# Crystals that contain tantalum: density and volume per atom

Calculations with LDA, performed in VASP, yield the density and volume per atom of the 15 crystals that contain tantalum listed below. The column of mean atomic masses does not derive from the calculations. It follows from the composition given by the formula.

| crystal | density (g/cm³) | mean atomic mass (u) | volume per atom (Å³) |
|---|---|---|---|
| TaVH4 (R-3m) | 9.69 | 39 | 6.7 |
| Li3TaO4 (I4/mmm) | 6.50 | 33 | 8.5 |
| Ta2CN (P4/mmm) | 15.26 | 97 | 10.6 |
| TaC (rock salt) | 14.82 | 96 | 10.8 |
| TaN (P6/mmm) | 14.46 | 97 | 11.2 |
| Ta2C (CdI2 type) | 15.42 | 125 | 13.4 |
| TaSi2 (P6_422) | 9.31 | 79 | 14.1 |
| TaV (Cmmm) | 12.78 | 116 | 15.1 |
| TaGe2 (P6_222) | 11.63 | 109 | 15.5 |
| TaAl (CsCl type) | 10.81 | 104 | 16.0 |
| TiTa (Cmmm) | 11.48 | 114 | 16.6 |
| TaAs (I4_1md) | 12.66 | 128 | 16.8 |
| TaS2 (CdI2 type) | 7.56 | 82 | 17.9 |
| TaCd (R-3m) | 13.49 | 147 | 18.1 |
| TaBi (rock salt) | 13.94 | 195 | 23.2 |

The volume per atom and the mean atomic mass tend to rise together across the table. An exception is TaS2 compared with Ta2C. Although TaS2 has the larger volume per atom, 17.9 Å³ against 13.4 Å³, its mean atomic mass of 82 u is lower than the 125 u of Ta2C. Of all crystals listed, TaBi has the largest volume per atom (23.2 Å³) and TaVH4 the smallest (6.7 Å³). With almost equal volume per atom, at 17.9 Å³ for TaS2 and 18.1 Å³ for TaCd, the two crystals differ distinctly in mean atomic mass, at 82 u and 147 u respectively.